This exercise uses 13 single layers. Their net spin moment per atom and mean nearest-neighbour distance come from calculations with PBEsol in Quantum ESPRESSO.

```
crystal,net moment per atom (μB),mean nearest-neighbour distance (Å)
CrClO,1.00,2.0799
CoCl2,1.00,2.3827
CrBrO,1.00,2.1279
Fe2TeSe,0.92,2.4012
Cr2Br3Cl3,0.75,2.3832
Cr2BrCl5,0.75,2.3427
NiICl,0.65,2.4964
CoI2,0.33,2.6080
VTeSe,0.30,2.5397
TaVAs2Br2,0.18,2.5234
TaNbV2As4Br4,0.17,2.5183
NbVAs2Br2,0.17,2.5134
Hf2VSe6,0.13,2.5701
```

Sort the crystals by net spin moment per atom. The mean nearest-neighbour distance then mostly falls. So a larger net spin moment per atom tends to mean a smaller mean nearest-neighbour distance. CoI2 has a larger net spin moment per atom than TaNbV2As4Br4 (0.33 μB against 0.17 μB). Yet its mean nearest-neighbour distance is larger: 2.6080 Å against 2.5183 Å. Now group the crystals. Those that contain vanadium number 5. Their net spin moment per atom averages 0.19 μB, against 0.80 μB for the others.